Calculated values: volume per atom and longitudinal speed of sound of crystals of two elements

Listed here are 8 crystals of two elements together with their volume per atom and longitudinal speed of sound. All values were obtained from vdW-DF-cx calculations carried out in VASP.

| crystal | volume per atom (Å³) | longitudinal speed of sound (km/s) |
|---|---|---|
| GaN (zinc blende) | 11.43 | 7.321 |
| GaAs (zinc blende) | 22.90 | 4.847 |
| MoSb (CsCl type) | 17.88 | 5.467 |
| VC (rock salt) | 8.85 | 10.263 |
| LaIn3 (Cu3Au type) | 26.24 | 3.637 |
| NaIn3 (Cu3Au type) | 25.16 | 2.897 |
| SnC7 (P-43m) | 8.11 | 10.073 |
| BaAl2 (cubic Laves) | 24.94 | 4.595 |

The highest longitudinal speed of sound belongs to VC (10.263 km/s), the lowest to NaIn3 (2.897 km/s). Across the table, the longitudinal speed of sound is usually lower where the volume per atom is larger. Against this tendency, the longitudinal speed of sound of VC is higher than that of SnC7, 10.263 km/s as opposed to 10.073 km/s, even though VC has the larger volume per atom of the two (8.85 Å³ as opposed to 8.11 Å³).